For 9 point defects in crystals that contain gallium, outward shift of the neighbours and maximum shift of a host atom were computed at the r2SCAN level with VASP 6.6.1, as listed below.

| crystal | crystal structure | defect | mean outward shift of neighbours (Å) | max. shift of a host atom (Å) |
|---|---|---|---|---|
| Al2Ga2Sb3As | Pm | Sb vacancy (site 3 of 3), cell of 31 atoms | -0.3 | 0.9 |
| Al5Ga3Sb8 | Cm | Al vacancy (site 3 of 4), cell of 31 atoms | -0.2 | 0.2 |
| GaMo2C | P6_3/mmc | C vacancy, cell of 31 atoms | -0.1 | 0.1 |
| AlGa2In2As5 | Cm | Al-on-Ga antisite (site 2 of 2), cell of 30 atoms | 0.0 | 0.0 |
| GaRu | CsCl type | Ru vacancy, cell of 31 atoms | 0.0 | 0.0 |
| AlGaInAs3 | Imm2 | Al vacancy, cell of 29 atoms | -0.2 | 0.3 |
| Al3Ga2InN6 | Cm | Al vacancy (site 2 of 3), cell of 35 atoms | 0.2 | 0.3 |
| GaIn2Te3 | P-3m1 | In vacancy, cell of 23 atoms | 0.1 | 0.2 |
| AlGaPN | P3m1 | Ga vacancy, cell of 35 atoms | 0.3 | 0.5 |

Knowing the outward shift of the neighbours of an entry says little about its maximum shift of a host atom in this table. 6 entries contain aluminium. Their maximum shift of a host atom averages 0.4 Å, compared with 0.1 Å for the others.